For 7 crystals that contain lutetium, the table gives the minimum direct gaps as obtained from r2SCAN calculations carried out with GPAW 26.7.0. Unlike the other columns, the mean atomic mass needs no calculation. It is fixed by the formula alone.

```
crystal           minimum direct gap (eV)  mean atomic mass (u)
Lu2S3 (Pnma)                        1.034                    89
CsLuCdTe3 (Cmcm)                    1.939                   134
La2Lu2N3F3 (Pm)                     2.353                    73
CsLuCdS3 (Cmcm)                     3.231                    86
Lu2YSc3O9 (P3m1)                    4.340                    48
Lu2Si2O7 (Fd-3m)                    5.931                    47
LuPO4 (I4_1/amd)                    6.908                    45
```

The largest minimum direct gap in the table belongs to LuPO4 (6.908 eV), the smallest to Lu2S3 (1.034 eV). On the whole, the mean atomic mass is lower where the minimum direct gap is larger. An exception is found in CsLuCdTe3 and Lu2S3, where the crystal with the larger minimum direct gap, CsLuCdTe3 (1.939 eV against 1.034 eV), has the higher mean atomic mass, 134 u against 89 u. Taking the 3 crystals that contain oxygen as one group and the rest as another, the mean minimum direct gap comes to 5.726 eV and 2.139 eV.